The table lists the effective electron mass, band gap and effective hole mass of 8 crystals that contain fluorine, calculated with PBE+D3 in CP2K 2026.2.

```
crystal,electron mass (mₑ),band gap (eV),hole mass (mₑ)
SrCa2SnF8 (P4mm),1.24,3.8,1.5
SrCaI2F2 (R-3m),0.79,3.4,0.7
GeSnF8 (C2/m),0.63,3.0,3.6
K4HF3 (P4/mmm),0.67,3.8,1.3
Ba3CaMg2B3O9F3 (R3),0.50,4.0,4.7
CaF2 (fluorite),0.55,7.2,2.0
SrPbI2F2 (R-3m),1.41,2.5,1.3
Ba3Mg2CdB3O9F3 (R3),0.53,3.5,2.8
```

The largest effective electron mass in the table belongs to SrPbI2F2 (1.41 mₑ), the smallest to Ba3CaMg2B3O9F3 (0.50 mₑ). The effective electron mass and the effective hole mass broadly move in opposite directions across the table. An exception is SrCa2SnF8. With a larger effective electron mass than K4HF3 (1.24 mₑ and 0.67 mₑ), it has the larger effective hole mass (1.5 mₑ and 1.3 mₑ). For the 3 entries that contain strontium, the mean effective electron mass comes to 1.15 mₑ. For the rest it is 0.58 mₑ. Measured band gaps are usually larger than those obtained with PBE+D3.